Computed Fermi velocity and density of states near the Fermi level of crystals of two elements

The following table collects the calculated Fermi velocity and density of states near the Fermi level of 14 crystals of two elements. The calculations were carried out in VASP at the revTPSS level. Structural relaxation preceded the calculations and was carried out with PBEsol. Mean atomic masses are included for reference. They are fixed by the formula and are not calculated quantities.

```
crystal   structure  mean Fermi velocity (×10⁵ m/s)  DOS within 0.2 eV of the Fermi level (states/eV per atom)  mean atomic mass (u)
MnAl         P4/mmm                           4.830                                                       0.51                  41.0
TiCo           R-3m                           3.792                                                       1.00                  53.4
TiCu      CsCl type                           3.241                                                       0.71                  55.7
FeNi3          R-3m                           2.962                                                       1.08                  58.0
FeCo3          R-3m                           3.466                                                       0.90                  58.2
Al2Ir        P4/mmm                           8.317                                                       0.33                  82.1
CoAg           P3m1                           4.944                                                       0.54                  83.4
AlAg3        I4/mmm                          10.506                                                       0.31                  87.6
NbPd3        I4/mmm                           4.649                                                       0.46                 103.0
TeSe       wurtzite                           3.459                                                       0.36                 103.3
ZrCd2        I4/mmm                           5.465                                                       0.63                 105.3
Cd3Pd    Cu3Au type                          12.200                                                       0.30                 110.9
PtRh3          Imm2                           3.107                                                       1.84                 126.0
CoPt           R-3m                           4.211                                                       0.96                 127.0
```

The density of states near the Fermi level and the Fermi velocity tend to move in opposite directions across the table. The tendency does not hold for ZrCd2 and TeSe. With a density of states near the Fermi level of 0.63 states/eV per atom, ZrCd2 exceeds TeSe (0.36 states/eV per atom), but the Fermi velocity of ZrCd2, 5.465 ×10⁵ m/s, is higher than that of TeSe, 3.459 ×10⁵ m/s. With respect to the Fermi velocity, the extremes are Cd3Pd at 12.200 ×10⁵ m/s and FeNi3 at 2.962 ×10⁵ m/s. Averaged over the 3 crystals that contain aluminium, the Fermi velocity is 7.884 ×10⁵ m/s, compared with 4.681 ×10⁵ m/s for the others.